## Calculated volume per atom, band gap and density of crystals of space group I4/mmm that contain fluorine

This table gives the volume per atom, band gap and density for 15 crystals of space group I4/mmm that contain fluorine. The values come from calculations with r2SCAN, done in VASP.

```
crystal       volume per atom (Å³)  band gap (eV)  density (g/cm³)
K3ScCl4F2                    36.31           4.91              1.6
Li3ScCl4F2                   25.02           4.62              1.6
Na3ScI4F2                    43.65           3.01              2.5
Al2ClF5                      13.30           5.61              2.9
K2ZnF4                       15.28           5.06              3.4
K2AgF4                       17.42           0.00              3.6
ZnCd2Br4F2                   29.86           2.56              4.0
Cu5Cl4F                      16.53           0.27              4.8
Sr2Ti2As2OF2                 17.74           0.00              4.9
Rb2HgF4                      20.70           2.35              5.1
Ba2FeF6                      15.23           0.99              5.4
ZrF2                         12.68           0.00              5.6
Ba2GaInO4F2                  14.06           1.84              6.6
Sr2Ti2Bi2OF2                 20.34           0.00              6.7
HfF2                         12.12           0.00              9.9
```

Among the crystals, 3 contain scandium. Their mean band gap is 4.18 eV, against 1.56 eV for the rest. The table shows an inverse link. A larger band gap mostly comes with a lower density. Ba2GaInO4F2 does not fit the pattern when set beside K2AgF4. Its band gap is larger (1.84 eV against 0.00 eV). Its density is higher (6.6 g/cm³ against 3.6 g/cm³).